Listed below are elastic constant C12, volume per atom and maximum zone-centre phonon frequency without LO shift for 13 crystals that contain iron. None of the values is measured, since all come from EAM calculations in LAMMPS.

| crystal | C12 (GPa) | volume per atom (Å³) | max. phonon at Γ, no LO shift (cm⁻¹) |
|---|---|---|---|
| Fe4Co5Ni (P4/mmm) | 167.7 | 11.3 | 288 |
| TiFeNi3Pt3 (P-4m2) | 162.8 | 12.9 | 275 |
| Fe3Ni4Pt (P4/mmm) | 64.0 | 11.3 | 302 |
| FeNi5Pt2 (P4/mmm) | 113.5 | 11.5 | 284 |
| FeCo3Ni3Pt (P-4m2) | 152.6 | 11.3 | 306 |
| FeCoPd2 (P4/mmm) | 159.7 | 13.3 | 252 |
| Fe7Pt (Im-3m) | 172.7 | 11.5 | 328 |
| Fe2NiPd (P3m1) | 131.3 | 12.5 | 265 |
| Fe3Pd (P-6m2) | 127.1 | 12.7 | 252 |
| Fe6CoPt (R-3m) | 154.1 | 11.5 | 291 |
| Fe2Pd (P-6m2) | 135.8 | 12.9 | 251 |
| FePd (P4/mmm) | 105.9 | 13.1 | 243 |
| Fe2Pd3Pt3 (P4mm) | 202.7 | 13.9 | 224 |

In most cases, a larger volume per atom goes with a lower maximum zone-centre phonon frequency without LO shift. One exception concerns Fe7Pt and Fe4Co5Ni. Of the two, Fe7Pt has the larger volume per atom, at 11.5 Å³ compared with 11.3 Å³. Its maximum zone-centre phonon frequency without LO shift of 328 cm⁻¹ is nevertheless higher than the 288 cm⁻¹ found for Fe4Co5Ni. Crystals that contain palladium number 6 in this table. Their mean volume per atom is 13.1 Å³, compared with 11.6 Å³ for the others.